## Computed minimum direct gaps of crystals with the cubic perovskite structure

The minimum direct gaps shown here for 11 crystals with the cubic perovskite structure were obtained by calculation, with HSE06 as the method and PySCF 2.15.1 as the program. Before these calculations, the structures had been relaxed with a different method, PBEsol. The column for mean atomic mass is determined by the formula alone, not by the calculations.

| crystal | mean atomic mass (u) | minimum direct gap (eV) |
|---|---|---|
| CsSnBr3 | 98.3 | 1.105 |
| SrHfSe3 | 100.6 | 1.470 |
| BaTiO3 | 46.6 | 3.159 |
| CsCdCl3 | 70.3 | 3.539 |
| SnPbO3 | 74.8 | 3.764 |
| KPbF3 | 60.7 | 3.822 |
| BaZrO3 | 55.3 | 4.882 |
| SrZrO3 | 45.4 | 5.200 |
| SrHfO3 | 62.8 | 5.819 |
| CaHfO3 | 53.3 | 5.940 |
| KCdF3 | 41.7 | 6.833 |

The largest minimum direct gap in the table belongs to KCdF3, at 6.833 eV, and the smallest to CsSnBr3, at 1.105 eV. The mean atomic mass and the minimum direct gap tend to run against each other. Where the mean atomic mass is higher, the minimum direct gap is mostly smaller. One exception is SrHfO3 compared with BaTiO3. Although the mean atomic mass of SrHfO3 is higher, at 62.8 u against 46.6 u, its minimum direct gap of 5.819 eV is larger than the 3.159 eV of BaTiO3.